The gap between filled and empty levels, maximum shift of a host atom and maximum atomic spin moment of point defects in crystals that contain gold

The table below lists the gap between filled and empty levels, maximum shift of a host atom and maximum atomic spin moment of 7 point defects in crystals that contain gold. I calculated all values with r2SCAN in VASP 6.6.1.

```
crystal   crystal structure                                             defect  gap between filled and empty levels (eV)  max. shift of a host atom (Å)  max. spin moment of an atom (μB)
Y3Au3Sb4              I-43d                       Sb vacancy, cell of 39 atoms                                       0.0                           0.09                              0.05
K3AuGe4                Pmmn  Au-on-Ge antisite (site 2 of 2), cell of 32 atoms                                       0.0                           0.26                              0.11
SrAu2O4              I4_1/a                  Au interstitial, cell of 29 atoms                                       0.1                           0.75                              0.16
YAuO2              P6_3/mmc                        Y vacancy, cell of 31 atoms                                       0.0                           0.26                              0.26
KAuCl4               P2_1/c         Au vacancy (site 2 of 2), cell of 23 atoms                                       0.4                           1.14                              0.39
NaAuF4               I4/mcm                   F interstitial, cell of 25 atoms                                       0.1                           0.22                              0.46
AgAuF4               I4/mcm                        F vacancy, cell of 23 atoms                                       0.4                           0.18                              0.48
```

I see a general tendency for the maximum atomic spin moment to be larger when the gap between filled and empty levels is larger. It is a tendency, not a law. The rule does not hold for the Au interstitial in SrAu2O4 compared with the Y vacancy in YAuO2. Its gap between filled and empty levels is larger (0.1 eV versus 0.0 eV), but its maximum atomic spin moment is smaller (0.16 μB versus 0.26 μB). The largest maximum atomic spin moment in the table belongs to the F vacancy in AgAuF4, at 0.48 μB, and the smallest to the Sb vacancy in Y3Au3Sb4, at 0.05 μB.